This memo covers 19 crystals of space group Imm2. For each one the table gives formation energy, mean nearest-neighbour distance and minimum optical phonon frequency, as calculated with MACE-MPA-0 in MACE.

```json
[
  {"crystal": "Mn2PbTe2Se", "formation energy (eV/atom)": -0.2355, "mean nearest-neighbour distance (Å)": 2.7255, "min. optical phonon at Γ (cm⁻¹)": 12.3},
  {"crystal": "MnGe3Se2S2", "formation energy (eV/atom)": -0.2692, "mean nearest-neighbour distance (Å)": 2.6118, "min. optical phonon at Γ (cm⁻¹)": -131.6},
  {"crystal": "ScAlBi2O6", "formation energy (eV/atom)": -2.2625, "mean nearest-neighbour distance (Å)": 2.0631, "min. optical phonon at Γ (cm⁻¹)": -63.9},
  {"crystal": "Sc4In2BN7", "formation energy (eV/atom)": -0.7788, "mean nearest-neighbour distance (Å)": 2.0866, "min. optical phonon at Γ (cm⁻¹)": -571.0},
  {"crystal": "NbWMoSi6", "formation energy (eV/atom)": -0.4433, "mean nearest-neighbour distance (Å)": 2.6221, "min. optical phonon at Γ (cm⁻¹)": 130.3},
  {"crystal": "Hf2SiSnO8", "formation energy (eV/atom)": -2.9115, "mean nearest-neighbour distance (Å)": 1.9239, "min. optical phonon at Γ (cm⁻¹)": 79.0},
  {"crystal": "TaNbCo2Ru2", "formation energy (eV/atom)": -0.1535, "mean nearest-neighbour distance (Å)": 2.5652, "min. optical phonon at Γ (cm⁻¹)": -42.4},
  {"crystal": "TiSnPb2O6", "formation energy (eV/atom)": -1.9912, "mean nearest-neighbour distance (Å)": 2.0602, "min. optical phonon at Γ (cm⁻¹)": -42.0},
  {"crystal": "TiMo3CN", "formation energy (eV/atom)": -0.3768, "mean nearest-neighbour distance (Å)": 2.0751, "min. optical phonon at Γ (cm⁻¹)": 100.6},
  {"crystal": "TiSnAs2Se2", "formation energy (eV/atom)": -0.4287, "mean nearest-neighbour distance (Å)": 2.6016, "min. optical phonon at Γ (cm⁻¹)": 14.9},
  {"crystal": "Hf3Sn3N8", "formation energy (eV/atom)": -0.7086, "mean nearest-neighbour distance (Å)": 2.1142, "min. optical phonon at Γ (cm⁻¹)": 41.9},
  {"crystal": "Mg2Cu2SiGeO8", "formation energy (eV/atom)": -1.9846, "mean nearest-neighbour distance (Å)": 1.8221, "min. optical phonon at Γ (cm⁻¹)": 96.5},
  {"crystal": "Zn2CoTe3", "formation energy (eV/atom)": -0.2407, "mean nearest-neighbour distance (Å)": 2.5922, "min. optical phonon at Γ (cm⁻¹)": 52.0},
  {"crystal": "Sn5Se2S3", "formation energy (eV/atom)": -0.4240, "mean nearest-neighbour distance (Å)": 2.7051, "min. optical phonon at Γ (cm⁻¹)": -33.5},
  {"crystal": "BaSrRu2O6", "formation energy (eV/atom)": -1.8791, "mean nearest-neighbour distance (Å)": 2.1351, "min. optical phonon at Γ (cm⁻¹)": -31.0},
  {"crystal": "Ti3Nb2C2N3", "formation energy (eV/atom)": -1.1974, "mean nearest-neighbour distance (Å)": 2.1400, "min. optical phonon at Γ (cm⁻¹)": 113.2},
  {"crystal": "Hf2Ti2WN5", "formation energy (eV/atom)": -1.4396, "mean nearest-neighbour distance (Å)": 2.1661, "min. optical phonon at Γ (cm⁻¹)": -56.0},
  {"crystal": "HfTiCrN3", "formation energy (eV/atom)": -1.3152, "mean nearest-neighbour distance (Å)": 2.0984, "min. optical phonon at Γ (cm⁻¹)": 121.8},
  {"crystal": "Ca6SiGeO2", "formation energy (eV/atom)": -1.5878, "mean nearest-neighbour distance (Å)": 2.5325, "min. optical phonon at Γ (cm⁻¹)": -41.2}
]
```

There is no obvious pattern connecting mean nearest-neighbour distance with minimum optical phonon frequency in the table. Look at Sc4In2BN7 and HfTiCrN3: with mean nearest-neighbour distance at 2.0866 Å and 2.0984 Å they are close, yet the minimum optical phonon frequency is -571.0 cm⁻¹ for one and 121.8 cm⁻¹ for the other. For minimum optical phonon frequency, the range runs from -571.0 cm⁻¹ for Sc4In2BN7 up to 130.3 cm⁻¹ for NbWMoSi6.

Negative values in the phonon table are imaginary frequencies, written with a minus sign. Where one appears, the structure is not stable in this form.